### Films with (10-10) faces: minimum direct gap and electron affinity

Calculated minimum direct gap and electron affinity of 9 films with (10-10) faces are given below. Method: PBE. Program: Quantum ESPRESSO 7.5.

```
crystal            crystal structure                     film  minimum direct gap (eV)  electron affinity (eV)
ZnSe(10-10)                        –  10 Å, Se at the surface                      1.6                    4.06
CuCl(10-10)                 wurtzite                   10.0 Å                      1.3                    4.15
GaInBiI(10-10)                P6_3mc                    4.4 Å                      0.5                    4.50
InAs(10-10)                        –   8 Å, As at the surface                      0.8                    4.14
ScAl2Ga3N6(10-10)               P31m                    9.8 Å                      2.2                    3.73
ZnS(10-10)                  wurtzite                   10.0 Å                      2.2                    3.77
SiC(10-10)                    P6_3mc          8.0 Å, H-capped                      2.8                    2.27
Zn3TeSe2(10-10)                    –  10 Å, Te at the surface                      1.1                    3.84
Si(10-10)                        R-3          6.1 Å, H-capped                      1.5                    3.58
```

Of the crystals listed, SiC(10-10) has the largest minimum direct gap and GaInBiI(10-10) the smallest. Minimum direct gap and electron affinity tend to move in opposite directions: where minimum direct gap is larger, electron affinity is mostly smaller. Compare ZnS(10-10) and Si(10-10): minimum direct gap 2.2 eV against 1.5 eV, electron affinity 3.77 eV against 3.58 eV. Here the larger minimum direct gap comes with an electron affinity that is larger.